For 18 films with (100) faces, mean nearest-neighbour distance and surface energy were calculated with SevenNet-0 using SevenNet. The results are given below.

```
crystal         crystal structure    film  mean nearest-neighbour distance (Å)  surface energy (J/m²)
BaAl4(100)                 I4/mmm  11.4 Å                                2.853                  0.561
TiAg(100)                  P4/nmm  10.2 Å                                2.786                  1.423
SrAg2Si2(100)              I4/mmm   4.4 Å                                2.594                  0.735
GaIn4As5(100)                Imm2   6.5 Å                                2.588                  0.420
Ti2Si3Ge(100)                  C2   6.3 Å                                2.581                  1.301
CaBe2Ge2(100)              P4/nmm   6.1 Å                                2.495                  0.720
MnFe5(100)                   C2/m   6.8 Å                                2.430                  1.601
LaNi2Si2(100)              I4/mmm   8.2 Å                                2.407                  1.063
Al3AsP2(100)                 Imm2   7.8 Å                                2.353                  0.738
MgZn3S4(100)               Pmn2_1   9.6 Å                                2.331                  0.468
Cr3Fe4(100)                  C2/m   4.1 Å                                2.294                  2.698
Na2Ag2TeO(100)               Cmm2  12.2 Å                                2.264                  0.136
Sr2HfSnO6(100)               I4/m   8.5 Å                                2.128                  1.095
Ti2N(100)                  rutile   7.4 Å                                2.070                  2.444
VWN2(100)                    Imm2   7.1 Å                                2.000                  1.829
Co2MoB4(100)                 Immm   4.5 Å                                1.895                  2.579
TiVO4(100)                P-42_1m   4.6 Å                                1.824                  0.553
Al2O3(100)                   C2/m  11.4 Å                                1.800                  0.586
```

Of all entries, Cr3Fe4(100) has the highest surface energy, 2.698 J/m², and Na2Ag2TeO(100) the lowest, 0.136 J/m². In this set of crystals, surface energy shows no clear dependence on mean nearest-neighbour distance. The 4 crystals that contain oxygen have a mean surface energy of 0.593 J/m². The others have a mean of 1.327 J/m². A close match in mean nearest-neighbour distance between MgZn3S4(100) and Cr3Fe4(100) (2.331 Å, 2.294 Å) is accompanied by a clear difference in surface energy (0.468 J/m², 2.698 J/m²).